**Maximum shift of a host atom and outward shift of the neighbours of silver vacancies**

We calculated maximum shift of a host atom and outward shift of the neighbours for 16 silver vacancies. The method was PBEsol, and the program was VASP 6.6.1.

| crystal | crystal structure | defect | max. shift of a host atom (Å) | mean outward shift of neighbours (Å) |
|---|---|---|---|---|
| Ag5Au | P-3m1 | Ag vacancy (site 2 of 3), cell of 23 atoms | 0.031 | −0.01 |
| Ag | P6_3/mmc | Ag vacancy (site 1 of 2), cell of 35 atoms | 0.034 | −0.03 |
| CoAgO2 | R-3m | Ag vacancy, cell of 27 atoms | 0.045 | 0.04 |
| Na3In2Ag | Fd-3m | Ag vacancy, cell of 23 atoms | 0.050 | −0.04 |
| Ag7Au | Pmm2 | Ag vacancy (site 1 of 7), cell of 31 atoms | 0.070 | −0.03 |
| MgAg | R-3m | Ag vacancy, cell of 31 atoms | 0.073 | −0.01 |
| Ag3Au5 | I4/mmm | Ag vacancy (next to 4 Ag and 8 Au), cell of 31 atoms | 0.078 | −0.04 |
| MgAg3 | I4/mmm | Ag vacancy (site 2 of 2), cell of 31 atoms | 0.091 | −0.03 |
| AgH | wurtzite | Ag vacancy, cell of 35 atoms | 0.168 | −0.08 |
| AlGaAg2Se4 | I-4 | Ag vacancy (site 2 of 2), cell of 31 atoms | 0.214 | −0.19 |
| InAgSe2 | I-42d | Ag vacancy, cell of 31 atoms | 0.225 | −0.21 |
| AgAuF4 | I4/mcm | Ag vacancy, cell of 23 atoms | 0.248 | 0.18 |
| NaAgSe | P4/nmm | Ag vacancy, cell of 23 atoms | 0.286 | 0.02 |
| AgHF2 | R-3m | Ag vacancy, cell of 31 atoms | 0.318 | 0.26 |
| In3Ag2 | P-3m1 | Ag vacancy, cell of 29 atoms | 0.328 | −0.10 |
| Ag3AsS3 | R3c | Ag vacancy, cell of 27 atoms | 1.385 | −0.12 |

Between the maximum shift of a host atom and the outward shift of the neighbours, this table shows no clear connection. The largest maximum shift of a host atom belongs to the Ag vacancy in Ag3AsS3. The smallest belongs to the Ag vacancy in Ag5Au.